**Density of states near the Fermi level, work function, mean nearest-neighbour distance and surface energy in a set of films with (010) faces that contain germanium**

The table below lists density of states near the Fermi level, work function, mean nearest-neighbour distance and surface energy for 13 films with (010) faces that contain germanium, calculated with PBEsol in GPAW 26.7.0.

```
crystal,crystal structure,film,DOS within 0.2 eV of the Fermi level (states/eV per atom),work function (eV),mean nearest-neighbour distance (Å),surface energy (J/m²)
SiGeC(010),Imm2,6.9 Å,0.17,4.7,2.0034,1.51
Ni2SiGe(010),Pmn2_1,15.8 Å,0.44,4.7,2.3014,1.99
CoPtSiGe(010),Pmc2_1,18.1 Å,0.32,4.7,2.3106,2.00
SiGeP2(010),Cm,5.2 Å,0.49,5.1,2.3148,1.05
NiPdGe2(010),Pmn2_1,5.6 Å,0.66,4.6,2.3858,1.58
Ru2SiGe(010),Pmn2_1,11.7 Å,0.64,4.8,2.4413,2.21
PtGe(010),Pnma,7.4 Å,0.40,4.8,2.4619,1.41
PdPt5Ge3(010),Amm2,11.8 Å,0.30,5.2,2.4819,1.59
MoSiGe(010),Fdd2,8.8 Å,0.65,4.4,2.4929,1.72
TaWSi2Ge2(010),Amm2,7.0 Å,0.69,4.4,2.5811,2.20
VGeSn(010),Fdd2,9.0 Å,0.95,4.3,2.5928,1.16
Ta2GeTe(010),Imm2,7.2 Å,0.55,4.4,2.6236,1.96
Ba2SiGe(010),Amm2,7.5 Å,0.88,3.1,2.9281,0.86
```

PdPt5Ge3(010) has the largest work function here, at 5.2 eV, and Ba2SiGe(010) the smallest, at 3.1 eV. On the whole, the work function falls as the density of states near the Fermi level rises: where the density of states near the Fermi level is higher, the work function is mostly smaller. For SiGeP2(010) and SiGeC(010) the order is different: SiGeP2(010) has the higher density of states near the Fermi level (0.49 states/eV per atom versus 0.17 states/eV per atom), while its work function (5.1 eV) is larger than that of SiGeC(010) (4.7 eV). Ru2SiGe(010) and Ni2SiGe(010) form another exception: Ru2SiGe(010) has the higher density of states near the Fermi level (0.64 states/eV per atom against 0.44 states/eV per atom), yet its work function, 4.8 eV, is larger than the 4.7 eV of Ni2SiGe(010).